For 18 crystals of three elements, the formation energy, volume per atom and maximum zone-centre phonon frequency without LO shift were calculated with PET-MAD-S 1.6, using UPET 0.3.1, and the results are collected in the following table. The mean atomic mass is not a result of the calculations. It follows directly from the chemical formula.

```
crystal,structure,formation energy (eV/atom),mean atomic mass (u),volume per atom (Å³),"max. phonon at Γ, no LO shift (cm⁻¹)"
LiBC5,Amm2,-0.2161,11.11,8.81,1323.5
TiV2N3,I4/mmm,-1.4554,31.96,8.98,581.8
Y2Al3N5,Immm,-1.3455,32.88,11.13,775.4
Ta3NbC4,P4/mmm,-0.7238,85.47,11.15,584.8
TaNbC2,Cm,-0.7186,74.47,11.21,611.5
Hf2TiC3,Cmmm,-1.0639,73.48,11.81,656.4
Nb2SiC,R-3m,-0.5242,56.48,14.06,615.4
Zr2MoN,P6_3/mmc,-0.7560,73.10,16.07,470.5
Ge3SnS4,Pmmm,-0.2177,58.10,21.16,227.6
GaIn2S3,Immm,-0.5313,65.92,21.18,214.3
BeInAs,P6_3/mmc,-0.0120,66.25,21.21,588.5
LaTeF,P4/nmm,-3.0664,95.17,23.81,258.1
MgGaIn,I-4m2,0.0843,69.62,24.07,234.5
MgPb3Se4,R-3m,-0.8523,120.22,27.21,242.3
HgPbS2,P3m1,-0.3364,117.98,30.74,263.4
Si2Sn3Pb3,P3m1,0.2387,129.24,33.45,424.1
K5AgSe3,P-62m,-1.0291,60.03,36.34,171.8
CsTlCl2,P-3m1,-1.7032,102.05,37.60,148.2
```

The volume per atom and the maximum zone-centre phonon frequency without LO shift tend to move in opposite directions: where the volume per atom is larger, the maximum zone-centre phonon frequency without LO shift is usually lower. Not every pair follows this pattern. For Si2Sn3Pb3 the volume per atom is 33.45 Å³ and for GaIn2S3 it is 21.18 Å³, so Si2Sn3Pb3 has the larger volume per atom, yet the maximum zone-centre phonon frequency without LO shift of Si2Sn3Pb3, 424.1 cm⁻¹, is higher than the 214.3 cm⁻¹ of GaIn2S3. Comparing Hf2TiC3 with TiV2N3 yields one more exception: the volume per atom is larger for Hf2TiC3 (11.81 Å³) than for TiV2N3 (8.98 Å³), but the maximum zone-centre phonon frequency without LO shift of Hf2TiC3 (656.4 cm⁻¹) is higher than that of TiV2N3 (581.8 cm⁻¹). LiBC5 shows the highest maximum zone-centre phonon frequency without LO shift in the table (1323.5 cm⁻¹), while the lowest belongs to CsTlCl2 (148.2 cm⁻¹).